### Computed defect formation energy and maximum shift of a host atom for a set of rhenium vacancies

Listed in the table are the defect formation energy and maximum shift of a host atom of 9 rhenium vacancies, computed with PET-OMAD-S using the UPET code.

```
crystal	crystal structure	defect	defect formation energy (eV)	max. shift of a host atom (Å)
Re	hcp	Re vacancy, cell of 47 atoms	3.44	0.029
TaRe	Cmmm	Re vacancy, cell of 31 atoms	2.91	0.033
Ru3Re	P6_3/mmc	Re vacancy, cell of 23 atoms	3.61	0.033
ReW3	Pm-3n	Re vacancy, cell of 31 atoms	3.91	0.038
Re2C	P6_3/mmc	Re vacancy, cell of 23 atoms	4.46	0.105
Na2Re2AsP	P4mm	Re vacancy, +3% biaxial strain in the (001) plane, cell of 23 atoms	0.09	0.151
Re3As2S3	P-62m	Re vacancy, cell of 23 atoms	-0.75	0.172
ReWO6	P4/mmm	Re vacancy, cell of 31 atoms	12.73	0.175
NbReSi	P-62m	Re vacancy, cell of 26 atoms	0.97	0.398
```

- If you compare the defect formation energy with the maximum shift of a host atom crystal by crystal, no clear trend appears.
- Of all the crystals in the table, the Re vacancy in NbReSi has the largest maximum shift of a host atom, at 0.398 Å, and the Re vacancy in Re the smallest maximum shift of a host atom, at 0.029 Å.
- Although the maximum shift of a host atom is almost equal for the Re vacancy in Re3As2S3 (0.172 Å) and the Re vacancy in ReWO6 (0.175 Å), their defect formation energy differs clearly, -0.75 eV against 12.73 eV.